# Computed Fermi velocity and degree of spin polarisation near the Fermi level for crystals with the hcp structure

The following table holds 6 crystals with the hcp structure together with their Fermi velocity and degree of spin polarisation near the Fermi level, all calculated by me with PBEsol in FLEUR.

```
crystal,mean Fermi velocity (×10⁵ m/s),degree of spin polarisation (%)
Dy,0.37,90
Tb,0.78,74
Nd,0.89,85
Pr,1.11,70
Ni,2.01,83
Co,3.80,61
```

The degree of spin polarisation near the Fermi level and the Fermi velocity tend to move in opposite directions: where the degree of spin polarisation near the Fermi level is higher, the Fermi velocity is mostly lower. One counterexample is Nd compared with Tb. Its degree of spin polarisation near the Fermi level is higher (85 % versus 74 %), while its Fermi velocity is higher (0.89 ×10⁵ m/s versus 0.78 ×10⁵ m/s). The degree of spin polarisation near the Fermi level is highest for Dy, with 90 %, and lowest for Co, with 61 %.